The table below gives the surface energy and electron affinity for 9 films that contain strontium. All values were obtained from r2SCAN+D3(BJ) calculations carried out in the unnamed code.

\begin{tabular}{lrrrr}
\hline
crystal & crystal structure & film & surface energy (J/m²) & electron affinity (eV) \\
\hline
Sr2SnO4(110) & Cmce & 13.0 Å & 1.5 & 2.5 \\
SrO2(100) & Cmcm & 10.3 Å & 0.5 & 1.3 \\
SrCaO4(100) & I422 & 12.1 Å & 1.3 & 1.0 \\
Sr2N(11-20) & R-3m & 7.6 Å & 0.7 & 2.0 \\
RbSrCO3F(11-20) & P-6m2 & 7.9 Å & 0.6 & 1.3 \\
Sr2HfSnO6(100) & I4/m & 8.5 Å & 1.6 & 3.1 \\
Sr5TeSe4(001) & I4/m & 12.6 Å & 0.5 & 2.2 \\
SrAgBiSe3(010) & P2\_1/m & 6.3 Å & 0.8 & 3.8 \\
SrCaSbI(110) & P4/mmm & 13.2 Å & 0.4 & 3.0 \\
\hline
\end{tabular}

Values of the surface energy span the interval between 0.4 J/m², found for SrCaSbI(110), and 1.6 J/m², found for Sr2HfSnO6(100). Across the crystals listed, the surface energy gives no reliable indication of the electron affinity. Averaged over the 5 crystals that contain oxygen, the surface energy is 1.1 J/m², against 0.6 J/m² for the others.